Electron mean free path at 300 K and density for crystals of space group P4/mmm

For 12 crystals of space group P4/mmm we ran r2SCAN calculations in the unnamed plane-wave code. The table shows the resulting electron mean free path at 300 K and density.

```
crystal  electron mean free path at 300 K (nm)  density (g/cm³)
TiAl5Rh                                   10.7              4.2
CaCuO2                                    31.0              4.8
MgZr2Ti                                    3.9              4.9
Ti2GaMo                                    5.5              6.9
ZrTaAl2                                    8.7              7.6
WMoSi4                                    42.3              8.1
TiTaC2                                     6.4              9.9
TaMo5                                     16.0             11.4
WMo2                                      13.0             13.2
InNiAu2                                    5.6             14.3
Ta2RuW                                    20.5             16.5
AgPt5                                      5.9             19.2
```

The electron mean free path at 300 K ranges from 3.9 nm for MgZr2Ti up to 42.3 nm for WMoSi4. Knowing the electron mean free path at 300 K of one of these crystals tells you little about its density.